## Calculated maximum atomic spin moment and density of states near the Fermi level for films with (100) faces

This section reports calculated values of the maximum atomic spin moment and density of states near the Fermi level for 14 films with (100) faces. All calculations were carried out in SIESTA at the PBE level. The crystal structures had been relaxed with PBEsol beforehand.

| crystal | crystal structure | film | max. spin moment of an atom (μB) | DOS within 0.2 eV of the Fermi level (states/eV per atom) |
|---|---|---|---|---|
| Ni3PdPt(100) | – | 7 Å, Pt at the surface | 0.8 | 1.690 |
| CoNiPt(100) | P4/nmm | 6.6 Å | 2.0 | 1.330 |
| CoNiCu(100) | I4mm | 4.9 Å | 1.9 | 1.274 |
| Co3Pd(100) | Imm2 | 6.4 Å | 2.0 | 1.208 |
| FeNi2Pd2Pt(100) | C2 | 8.7 Å | 3.2 | 1.113 |
| FeNi3(100) | Pmmn | 8.0 Å | 3.0 | 1.021 |
| FeCo(100) | Cmmm | 6.9 Å | 3.0 | 0.979 |
| Fe5Ni2(100) | C2/m | 12.2 Å | 2.7 | 0.973 |
| Fe3Co2Ni(100) | Cmmm | 3.8 Å | 3.0 | 0.880 |
| YMnSi(100) | P4/nmm | 9.7 Å | 2.5 | 0.813 |
| TlFeNiS2(100) | I-4m2 | 3.7 Å | 2.3 | 0.793 |
| VO2(100) | rutile | 11.3 Å | 1.3 | 0.428 |
| TiVO4(100) | I-4m2 | 5.6 Å | 0.8 | 0.278 |
| NbVO4(100) | I-4m2 | 5.8 Å | 1.4 | 0.262 |

For the crystals considered here, the maximum atomic spin moment and the density of states near the Fermi level vary largely independently of each other. A comparison of group means shows that the 3 crystals that contain vanadium average 0.323 states/eV per atom in density of states near the Fermi level, and the others 1.098 states/eV per atom.